The table lists the lattice parameter a and density of 16 crystals of the NiAs type, calculated with optB88-vdW in SIESTA 5.4.2. The column of mean atomic mass is derived from the chemical formula alone.

```
crystal  a (Å)  density (g/cm³)  mean atomic mass (u)
NiSn     3.996              8.4                    89
NaSb     4.884              4.1                    72
PbTe     4.568              7.6                   167
ZnSe     3.848              6.0                    72
ScS      3.621              3.5                    39
ZrN      3.197              7.1                    53
BaO      3.805              6.1                    77
NiBi     4.195             11.1                   134
ScSe     3.820              4.9                    62
KS       3.782              2.1                    36
ScTe     4.168              5.5                    86
SrO      3.561              5.0                    52
HgTe     4.299              9.3                   164
NbN      2.990              8.2                    53
MoN      2.873              9.0                    55
GeTe     4.246              5.7                   100
```

A larger lattice parameter a mostly goes with a higher mean atomic mass. An exception is seen for KS and MoN: KS has the larger lattice parameter a of the two (3.782 Å against 2.873 Å), yet its mean atomic mass is lower (36 u against 55 u). Another exception is given by NaSb and NiBi. Although NaSb has a larger lattice parameter a than NiBi, 4.884 Å versus 4.195 Å, a mean atomic mass of 72 u is computed for it, which is lower than the 134 u of NiBi.